## Computed values of substitution energy and maximum gap near the Fermi level for silicon-doped crystals

The table below lists the substitution energy and maximum gap near the Fermi level of 12 silicon-doped crystals, as calculated with r2SCAN+D3(BJ) in the unnamed plane-wave code.

| crystal | crystal structure | defect | substitution energy (eV) | max. gap near the Fermi level (eV) |
|---|---|---|---|---|
| AsPO4 | Pnma | Si-doped, cell of 48 atoms | 0.932 | 4.6 |
| Sb2S3 | Pnma | Si-doped, cell of 40 atoms | 0.454 | 0.9 |
| SbAs3Te6 | P2_1/m | Si-doped, cell of 40 atoms | 0.278 | 0.3 |
| AlInO3 | P6_3/mmc | Si-doped, cell of 30 atoms | 3.203 | 2.8 |
| TiPBr | P3m1 | Si-doped, cell of 27 atoms | 2.610 | 0.8 |
| ZnGeAs2 | I-42d | Si-doped, cell of 40 atoms | -0.209 | 0.8 |
| Sb2Te2Se | R-3m | Si-doped, cell of 35 atoms | 2.029 | 0.2 |
| GaB5As6 | Cm | Si-doped, cell of 36 atoms | 0.335 | 0.5 |
| LiTaO3 | R3c | Si-doped, cell of 40 atoms | 9.656 | 2.6 |
| YScInN3 | I4mm | Si-doped, cell of 30 atoms | 4.568 | 0.3 |
| AgNO2 | Imm2 | Si-doped, cell of 32 atoms | -2.930 | 1.3 |
| Bi2Te2S | R-3m | Si-doped, cell of 35 atoms | 1.505 | 0.2 |

A mean maximum gap near the Fermi level of 2.8 eV is found for the 4 entries that contain oxygen, against 0.5 eV for the rest of the table. The values of the maximum gap near the Fermi level and the substitution energy vary independently of each other in this table, as far as can be seen. Each defect is taken to be neutral, and its energy is for atoms exchanged with the pure elements.